Here the calculated band gaps are shown for 7 crystals of space group C2/m. The values come from HSEsol calculations carried out in the unnamed code. The crystal structures used here were relaxed beforehand with PBEsol. Unlike the other columns, the mean atomic mass needs no calculation, since it is fixed by the formula alone.

| crystal | mean atomic mass (u) | band gap (eV) |
|---|---|---|
| Al2O3 | 20 | 6.4 |
| NbV3O8 | 31 | 0.0 |
| NbV3S8 | 42 | 0.0 |
| Sc3In2N5 | 43 | 2.5 |
| Zn2Sn5O7 | 60 | 0.9 |
| Ba2LaNbO6 | 60 | 4.5 |
| NbV3Se8 | 73 | 0.0 |

Taken together, the 3 crystals in the table that contain vanadium have a mean band gap of 0.0 eV. For the other crystals, the mean is 3.6 eV. For these crystals, the band gap does not follow the mean atomic mass in any clear way.